# Computed phonon-limited resistivity at 300 K and shear modulus of crystals of two elements

Below you will find 12 crystals of two elements with their phonon-limited resistivity at 300 K and shear modulus, all of them computed with r2SCAN in the unnamed plane-wave code.

| crystal | resistivity from phonons at 300 K (μΩ cm) | shear modulus (GPa) |
|---|---|---|
| Cu3Au (Cu3Au type) | 3.2 | 52.07 |
| AlRu (NiAs type) | 4.5 | 110.35 |
| Ir2Sb (antifluorite) | 4.5 | 71.02 |
| Li2F (CdI2 type) | 7.7 | 16.59 |
| IrO2 (rutile) | 8.6 | 107.81 |
| IrSn2 (fluorite) | 15.0 | 36.76 |
| LaS (rock salt) | 18.3 | 42.49 |
| V2Mo (cubic Laves) | 19.2 | 80.96 |
| LaSe (rock salt) | 23.6 | 34.21 |
| PtGe2 (Pnnm) | 27.8 | 60.53 |
| Ta2Ni (I4/mcm) | 41.0 | 98.97 |
| LaMg2 (cubic Laves) | 53.4 | 21.52 |

The lowest phonon-limited resistivity at 300 K belongs to Cu3Au, at 3.2 μΩ cm. The highest belongs to LaMg2, at 53.4 μΩ cm. In this table, the phonon-limited resistivity at 300 K and the shear modulus are not related in any clear way. The 3 crystals that contain lanthanum have a mean phonon-limited resistivity at 300 K of 31.8 μΩ cm, the others one of 14.6 μΩ cm.